### Calculated refractive index, band gap and birefringence of crystals of three elements

We calculated the refractive index, band gap and birefringence for 10 crystals of three elements and collected the results in the table below. The method was EV93, and the program was VASP. All structures had been relaxed with r2SCAN before we ran the calculations described here. Note for beginners: the mean atomic mass was obtained from the chemical formula alone, not from the calculations.

```
crystal   structure  mean atomic mass (u)  long-wavelength refractive index  band gap (eV)  birefringence, extraordinary less ordinary index
LaCuO2     P6_3/mmc                    59                               2.2          2.677                                           -0.1123
MgGa2O4         R3m                    33                               1.9          3.028                                           -0.0381
Ca3Ta2O8       R-3m                    47                               1.9          4.855                                            0.0474
LiInS2        I-42d                    46                               2.1          2.889                                            0.0611
W3SeO12         R-3                    51                               2.7          2.116                                            0.0567
MgAl2O4         R3m                    20                               1.7          5.115                                           -0.0087
LiLaO2     P6_3/mmc                    44                               1.8          3.781                                           -0.2638
Ba3Ta2O8       R-3m                    69                               1.9          5.288                                            0.0375
LiTaO3          R3c                    47                               2.2          4.122                                            0.0098
LaAgO2     P6_3/mmc                    70                               2.1          3.289                                           -0.0481
```

- As a rule, a larger band gap went along with a lower refractive index in this table. The rule was a tendency, and it had exceptions.
- The trend did not hold for every pair. LiTaO3 had the larger band gap (4.122 eV against 3.028 eV), yet its refractive index (2.2) was higher than that of MgGa2O4 (1.9).
- Likewise, Ca3Ta2O8 had a larger band gap than LiLaO2 (4.855 eV versus 3.781 eV). Its refractive index, however, was higher: we obtained 1.9 for Ca3Ta2O8 and 1.8 for LiLaO2.
- Of all the crystals, W3SeO12 had the highest refractive index (2.7), while MgAl2O4 had the lowest (1.7).